Calculations with r2SCAN+D3(BJ) in VASP 6.6.1 gave density of states near the Fermi level and volume per atom for 17 crystals of three elements. The results are listed below.

| crystal | structure | DOS within 0.2 eV of the Fermi level (states/eV per atom) | volume per atom (Å³) |
|---|---|---|---|
| LaAlSe3 | cubic perovskite | 0.145 | 23.37 |
| BeCu3S4 | P-43m | 0.522 | 16.21 |
| ZnGeH6 | R-3 | 0.108 | 10.00 |
| Si4GeC3 | P-43m | 0.123 | 12.56 |
| GaBSb2 | R3m | 0.025 | 23.02 |
| Cu2AsCl | P3m1 | 0.388 | 16.70 |
| SnTeS | P6_3mc | 0.508 | 26.31 |
| GePbAs2 | R3m | 0.057 | 30.24 |
| AgS2N | Imm2 | 0.394 | 17.72 |
| LiCdH2 | P4/mmm | 0.164 | 11.49 |
| NbSbS4 | Cm | 0.184 | 21.88 |
| NbPtS4 | P2/m | 0.571 | 19.66 |
| TaPtSe4 | P-3m1 | 0.356 | 22.25 |
| TiNbS4 | P-6m2 | 0.469 | 19.31 |
| Sb2AsTe2 | C2/m | 0.146 | 30.37 |
| AgGaS2 | P-6m2 | 0.345 | 22.80 |
| CuSnO2 | P4mm | 0.293 | 15.77 |

NbPtS4 has the highest density of states near the Fermi level in the table, 0.571 states/eV per atom. The lowest density of states near the Fermi level belongs to GaBSb2, with 0.025 states/eV per atom. The density of states near the Fermi level varies without clear relation to the volume per atom. The crystals that contain sulfur number 7. Their density of states near the Fermi level is 0.428 states/eV per atom on average, against 0.180 states/eV per atom for the others. GaBSb2 and AgGaS2 almost match in volume per atom (23.02 Å³, 22.80 Å³). In density of states near the Fermi level they differ clearly (0.025 states/eV per atom, 0.345 states/eV per atom).